The table lists the volume per atom, bulk modulus and Young's modulus of 10 crystals of space group Pmn2_1, calculated with PET-OMAD-S in UPET.

```
crystal  volume per atom (Å³)  bulk modulus (GPa)  Young's modulus (GPa)
TaPtSi2                  14.5               197.2                 139.03
Pt2SiGe                  15.5               174.9                 159.95
TiWO5                    13.1               147.6                 139.10
FeSeS                    14.4               145.0                 265.95
HfTiGe2                  16.7               128.4                 175.67
Al2AsP                   21.6                75.3                  99.41
Ga2AsP                   21.3                69.8                 101.79
In2AsP                   26.8                58.9                  70.52
Cd2TeS                   29.1                48.1                  42.07
VSbTe4                   26.9                25.8                  25.73
```

As a tendency, bulk modulus and volume per atom move in opposite directions across these crystals. TaPtSi2 has a higher bulk modulus than TiWO5 (197.2 GPa against 147.6 GPa), yet its volume per atom is larger: 14.5 Å³ against 13.1 Å³. The highest bulk modulus in the table belongs to TaPtSi2 (197.2 GPa), the lowest to VSbTe4 (25.8 GPa).